The Poisson's ratio, formation energy and Young's modulus in this table rest on calculations with MACE-MPA-0 in MACE 0.3.16 and cover 13 crystals that contain copper.

```
crystal,Poisson's ratio,formation energy (eV/atom),Young's modulus (GPa)
BeNiCu2 (P4/mmm),0.315,-0.09,176.30
In3CoCu (P3m1),0.309,0.01,99.38
Co2NiCu2 (Immm),0.303,0.09,188.54
Co3Cu (Cmmm),0.300,0.12,236.52
MgCd3Cu8 (P-4m2),0.323,-0.04,94.07
Co3Cu3Sn2 (R-3m),0.397,0.10,92.84
Ni2CuRu (R3m),0.309,0.15,235.54
CoNi2Cu (Cmmm),0.291,0.05,240.75
NiCu3 (Cu3Au type),0.328,0.01,143.90
CdCu2GeTe4 (Ama2),0.366,-0.16,30.70
LiCuH2 (I-42d),0.287,-0.23,68.20
Ni2CuSn (Heusler),0.414,-0.14,79.08
Al5Cu (P2/m),0.377,-0.02,62.72
```

The formation energy ranges from -0.23 eV/atom for LiCuH2 to 0.15 eV/atom for Ni2CuRu. In most pairs of crystals, the one with the higher formation energy also has the higher Young's modulus. Compared with BeNiCu2, Co3Cu3Sn2 has a higher formation energy (0.10 eV/atom against -0.09 eV/atom) and still a Young's modulus that is lower (92.84 GPa against 176.30 GPa).